The table below lists the net spin moment per atom and work function of 8 films with (110) faces, as I calculated them with LDA in VASP. The structures used here were relaxed beforehand with PBEsol.

| crystal | crystal structure | film | net moment per atom (μB) | work function (eV) |
|---|---|---|---|---|
| NiCu(110) | P4/mmm | 3.5 Å | 0.24 | 5.261 |
| CoNi(110) | P4/mmm | 3.4 Å | 1.24 | 5.203 |
| Al2CoRu(110) | P4/mmm | 6.2 Å | 0.12 | 5.052 |
| FeNi2(110) | I4/mmm | 8.7 Å | 1.29 | 5.041 |
| FeNi(110) | P4/mmm | 8.7 Å | 1.65 | 4.961 |
| Al2CoAg(110) | P4/mmm | 8.0 Å | 0.00 | 4.948 |
| CrCo2Si(110) | Heusler | 3.9 Å | 0.56 | 4.918 |
| AlCoCu(110) | half-Heusler | 3.9 Å | 0.19 | 4.581 |

The work function and the net spin moment per atom do not appear to be related in any clear way here. The net spin moment per atom ranges from 0.00 μB for Al2CoAg(110) to 1.65 μB for FeNi(110). For the crystals that contain aluminium, 3 in all, the net spin moment per atom averages 0.10 μB, while the others average 1.00 μB. With a work function of 5.052 eV for Al2CoRu(110) and 5.041 eV for FeNi2(110), the two are close in work function. Their net spin moment per atom, however, is 0.12 μB and 1.29 μB.